Calculated surface energy, mean nearest-neighbour distance and work function are tabulated for 7 films with (110) faces that contain tellurium. Calculations were done with r2SCAN in VASP.

| crystal | crystal structure | film | surface energy (J/m²) | mean nearest-neighbour distance (Å) | work function (eV) |
|---|---|---|---|---|---|
| WSnTe4(110) | Imma | 8.4 Å | 0.124 | 2.70 | 5.09 |
| GaSnTe2(110) | P4/mmm | 6.1 Å | 0.143 | 2.88 | 4.45 |
| LaTe(110) | rock salt | 13.6 Å | 0.742 | 3.19 | 2.66 |
| TaTe4(110) | P4/mcc | 18.4 Å | 0.208 | 2.86 | 3.94 |
| SnTe(110) | rock salt | 6.8 Å | 0.452 | 3.10 | 4.45 |
| Zr5Te4(110) | I4/m | 7.6 Å | 0.480 | 2.91 | 3.63 |
| ReMoTe2S2(110) | Imm2 | 15.0 Å | 0.458 | 2.48 | 4.68 |

- Of all entries, WSnTe4(110) has the largest work function (5.09 eV) and LaTe(110) the smallest (2.66 eV).
- Where the mean nearest-neighbour distance is larger, the work function is usually smaller.
- Compare SnTe(110) (mean nearest-neighbour distance 3.10 Å, work function 4.45 eV) with TaTe4(110) (mean nearest-neighbour distance 2.86 Å, work function 3.94 eV). SnTe(110) has the larger mean nearest-neighbour distance, yet the larger work function.
- The mean work function is 4.66 eV for the 3 crystals that contain tin and 3.73 eV for all others.